For 6 films with (110) faces, the surface energy, minimum direct gap and ionisation energy were calculated with PBE+D3(BJ) using VASP, and the results are collected in the table below.

| crystal | crystal structure | film | surface energy (J/m²) | minimum direct gap (eV) | ionisation energy (eV) |
|---|---|---|---|---|---|
| ZnTe(110) | zinc blende | 10.9 Å | 0.466 | 1.713 | 5.12 |
| GaAs(110) | zinc blende | 8.0 Å | 0.809 | 1.215 | 4.91 |
| AlSb(110) | zinc blende | 19.5 Å | 0.757 | 1.236 | 4.79 |
| ZnS(110) | zinc blende | 5.7 Å | 0.707 | 2.454 | 5.96 |
| LiCl(110) | rock salt | 7.2 Å | 0.514 | 5.145 | 6.79 |
| AlN(110) | rock salt | 8.6 Å | 3.815 | 1.010 | 4.49 |

As the minimum direct gap becomes larger, the ionisation energy mostly becomes higher too, with some exceptions. The trend does not hold everywhere. Compare AlSb(110) and GaAs(110), with a minimum direct gap of 1.236 eV and 1.215 eV respectively. Although AlSb(110) has the larger minimum direct gap, its ionisation energy of 4.79 eV is lower than the 4.91 eV found for GaAs(110).